# Computed maximum zone-centre phonon frequency without LO shift and lattice parameter b in crystals of space group Ima2

For 12 crystals of space group Ima2, the maximum zone-centre phonon frequency without LO shift and lattice parameter b were calculated with PET-OMAD-S in UPET, and the results are collected in the table.

| crystal | max. phonon at Γ, no LO shift (cm⁻¹) | b (Å) |
|---|---|---|
| SnCN2 | 1259.71 | 7.38 |
| ZnGeN2 | 865.96 | 7.34 |
| HfSnN2 | 780.28 | 8.10 |
| TiSnN2 | 779.49 | 7.90 |
| ZrSnN2 | 750.42 | 8.16 |
| ZrWC | 560.10 | 5.54 |
| SrTaP2Cl | 537.26 | 6.94 |
| SrTaP2Br | 525.01 | 7.11 |
| TaPbP2Cl | 511.91 | 6.81 |
| SrTaP2I | 499.22 | 7.24 |
| HfWSi | 401.57 | 6.22 |
| HfMoSi | 380.68 | 6.24 |

Crystals with a larger lattice parameter b tend to have a higher maximum zone-centre phonon frequency without LO shift as well. The trend does not hold everywhere. Compared with ZrWC, SrTaP2I has a larger lattice parameter b (7.24 Å against 5.54 Å), but its maximum zone-centre phonon frequency without LO shift is lower (499.22 cm⁻¹ against 560.10 cm⁻¹). The series SrTaP2Cl 537.26 cm⁻¹, SrTaP2Br 525.01 cm⁻¹, SrTaP2I 499.22 cm⁻¹ differs only in one element, taken from successive rows of the same group. The maximum zone-centre phonon frequency without LO shift falls with each step.